Crystals that contain manganese: net spin moment per atom, density and shear modulus

For 11 crystals that contain manganese, the table gives net spin moment per atom, density and shear modulus as calculated with r2SCAN in the unnamed code.

```
crystal,net moment per atom (μB),density (g/cm³),shear modulus (GPa)
Mn4GeTe5 (R-3m),2.0,6.05,32.1
MnAlNiRh (Pmmm),1.2,7.82,86.3
MnNi2Ge (Heusler),1.1,8.48,35.3
RbMnF3 (cubic perovskite),0.0,4.35,33.8
Mn2FeC6N6 (P-31m),0.7,2.68,31.4
MnInAsSe (R3m),1.2,4.94,21.3
MnCoF6 (R-3),0.8,4.00,35.2
Mn3Cd2Re3Ge4 (Cmmm),0.9,9.70,64.8
MnCO3 (R-3c),0.0,3.74,47.5
MnAu (CsCl type),2.2,12.62,33.4
BaSrMn2F12 (R-3m),0.4,4.48,28.0
```

Net spin moment per atom and density tend to rise together, with a larger net spin moment per atom mostly paired with a higher density. Compare Mn4GeTe5 with Mn3Cd2Re3Ge4: net spin moment per atom 2.0 μB against 0.9 μB, density 6.05 g/cm³ against 9.70 g/cm³. The net spin moment per atom of Mn4GeTe5 is larger, and still its density is lower. The 3 crystals that contain fluorine have a mean density of 4.28 g/cm³, the others one of 7.00 g/cm³.